Calculated effective electron mass, effective hole mass and band gap of crystals that contain mercury

The values in the table were not taken from experiment but calculated with PBE in CP2K: they gave the effective electron mass, effective hole mass and band gap of 13 crystals that contain mercury. We took the crystal structures as previously relaxed with PBEsol. The mean atomic mass in the table was not a result of the calculations but followed directly from the formula.

| crystal | electron mass (mₑ) | hole mass (mₑ) | mean atomic mass (u) | band gap (eV) |
|---|---|---|---|---|
| MgCd4Hg3Se4S4 (P3m1) | 0.1 | 0.146 | 95.0 | 0.4 |
| ZnCdHgS3 (P3m1) | 0.1 | 0.215 | 79.1 | 0.6 |
| Zn3CdHgS5 (R3m) | 0.1 | 0.420 | 66.9 | 0.8 |
| Hg2Pb2SeS3 (P3m1) | 0.1 | 0.227 | 123.8 | 0.3 |
| Mg3Cd4HgSe4S4 (P3m1) | 0.1 | 0.365 | 73.0 | 1.2 |
| Zn5HgS6 (P3m1) | 0.2 | 0.521 | 60.0 | 1.0 |
| Ta2Hg2O7 (Fd-3m) | 0.2 | 1.318 | 79.6 | 0.7 |
| Ca2CrHgS4 (P4/mmm) | 0.4 | 0.142 | 57.6 | 0.4 |
| Sr2CrHgS4 (P4/mmm) | 0.5 | 0.190 | 69.5 | 0.6 |
| Rb2HgO2 (I4/mmm) | 0.8 | 2.174 | 80.7 | 2.2 |
| RbKHgO2 (Cmcm) | 0.8 | 2.603 | 71.4 | 2.2 |
| HgPtO2 (P2_1/c) | 1.3 | 0.862 | 106.9 | 0.4 |
| MgHgW2O8 (P2) | 1.7 | 2.057 | 60.0 | 2.5 |

On the whole, the band gap was larger where the effective hole mass was larger. For Ta2Hg2O7 compared with Mg3Cd4HgSe4S4, the tendency was reversed. The effective hole mass was 1.318 mₑ against 0.365 mₑ, while the band gap was 0.7 eV against 1.2 eV, so Ta2Hg2O7 had the larger effective hole mass and still the smaller band gap. The 8 crystals that contain sulfur had a mean effective hole mass of 0.278 mₑ, against 1.803 mₑ for the rest.